Each row of the table is one of 10 films with (10-10) faces, and the columns give the density of states near the Fermi level, mean nearest-neighbour distance and work function. These numbers were not measured but calculated, with AM05 in SIESTA.

| crystal | crystal structure | film | DOS within 0.2 eV of the Fermi level (states/eV per atom) | mean nearest-neighbour distance (Å) | work function (eV) |
|---|---|---|---|---|---|
| Zn3SeO2(10-10) | – | 8 Å, Se at the surface | 0.139 | 2.0303 | 4.07 |
| Zr2BC(10-10) | R-3m | 3.9 Å | 0.416 | 2.2706 | 3.23 |
| Fe2Ni(10-10) | – | 10 Å, Fe at the surface | 1.112 | 2.3495 | 3.93 |
| Fe4Ni3Ru2(10-10) | – | 10 Å, Ru at the surface | 1.365 | 2.3986 | 4.62 |
| Mn2Fe4Ni3(10-10) | – | 10 Å, Mn at the surface | 1.196 | 2.4139 | 3.54 |
| CrPdSiSb(10-10) | – | 7 Å, Si at the surface | 0.627 | 2.5241 | 4.29 |
| NiCuSb2(10-10) | P-3m1 | 14.0 Å | 0.442 | 2.5339 | 4.33 |
| CrPdSbAs(10-10) | – | 7 Å, As at the surface | 0.602 | 2.5745 | 4.72 |
| PtTe2(10-10) | CdI2 type | 10.5 Å | 0.390 | 2.6711 | 4.75 |
| CrPdSb2(10-10) | – | 7 Å, Sb at the surface | 0.571 | 2.6891 | 4.53 |

The work function and the mean nearest-neighbour distance tend to go together here. In most cases, a crystal whose work function is larger also has a mean nearest-neighbour distance that is larger, although there can be exceptions. One exception is given by Zn3SeO2(10-10) and Mn2Fe4Ni3(10-10), with values of work function of 4.07 eV and 3.54 eV and values of mean nearest-neighbour distance of 2.0303 Å and 2.4139 Å. Here the crystal with the larger work function, Zn3SeO2(10-10), has the smaller mean nearest-neighbour distance. The crystal with the largest work function is PtTe2(10-10) (4.75 eV), and the one with the smallest work function is Zr2BC(10-10) (3.23 eV). We can split the table into two groups. The 3 crystals that contain chromium have an average work function of 4.51 eV, and the other crystals average 4.07 eV.